## Calculated mean nearest-neighbour distance and surface energy of films with (100) faces

We calculated the mean nearest-neighbour distance and surface energy of 11 films with (100) faces. The method was MACE-MPA-0. The calculations ran in MACE.

```
crystal        crystal structure    film  mean nearest-neighbour distance (Å)  surface energy (J/m²)
Mg3Zn2O5(100)               C2/m   8.7 Å                               2.0121                    2.2
CoGe(100)                   C2/m  17.4 Å                               2.3835                    1.7
TiAu2(100)                I4/mmm   5.1 Å                               2.7400                    1.5
Si3GeC2(100)               I-4m2   6.5 Å                               1.9499                    1.5
CeRuPO(100)               P4/nmm   8.0 Å                               2.2629                    1.4
TiGeO4(100)               Pmn2_1   8.7 Å                               1.8247                    1.3
TaNb3O8(100)                Cmmm   3.5 Å                               2.0128                    1.1
LaLuO3(100)                 Pnma  12.0 Å                               2.2043                    1.1
TiRuO4(100)              P-42_1m   7.0 Å                               1.8954                    0.9
LiGaS2(100)               Pna2_1  16.4 Å                               2.2976                    0.5
PbSe2(100)                I4/mcm   6.4 Å                               2.6183                    0.2
```

No crystal in the table has a mean nearest-neighbour distance above that of TiAu2(100), which is 2.7400 Å. No crystal has one below that of TiGeO4(100), which is 1.8247 Å. In this table the surface energy and the mean nearest-neighbour distance show no clear relation.